Here is what I got for 7 point defects in crystals that contain silicon. The table lists their maximum atomic spin moment and maximum gap near the Fermi level, all calculated with vdW-DF in SIESTA 5.4.2. For the structures I used PBEsol relaxations done in advance, with a different method from the one used here.

| crystal | crystal structure | defect | max. spin moment of an atom (μB) | max. gap near the Fermi level (eV) |
|---|---|---|---|---|
| Si3N4 | P6_3/m | Si vacancy, cell of 27 atoms | 0.9 | 3.6 |
| Al2SiO5 | P-1 | Si vacancy (site 1 of 2), cell of 31 atoms | 0.9 | 4.6 |
| HfSi3O8 | C2/m | 6.25% N | 0.8 | 2.1 |
| Hf2SiGeO8 | I-4m2 | 12.5% N | 0.8 | 3.1 |
| ScInSi2O7 | C2 | 14.3% N | 0.8 | 2.0 |
| Mg2SiGeN4 | P2_1 | S-doped, cell of 32 atoms | 0.3 | 2.7 |
| ZnSiN2 | R3m | N vacancy (next to 1 Si), cell of 27 atoms | 0.2 | 1.2 |

Of all the entries, the Si vacancy in Al2SiO5 comes out with the largest maximum gap near the Fermi level (4.6 eV), while the smallest maximum gap near the Fermi level belongs to the N vacancy in ZnSiN2 (1.2 eV). I see a tendency for a larger maximum gap near the Fermi level to come with a larger maximum atomic spin moment, with a few entries that don't follow it. It doesn't hold for every pair. For S-doped Mg2SiGeN4 I get a maximum gap near the Fermi level of 2.7 eV and a maximum atomic spin moment of 0.3 μB, for ScInSi2O7 with 14.3% N a maximum gap near the Fermi level of 2.0 eV and a maximum atomic spin moment of 0.8 μB, so S-doped Mg2SiGeN4 has the larger maximum gap near the Fermi level but its maximum atomic spin moment is smaller.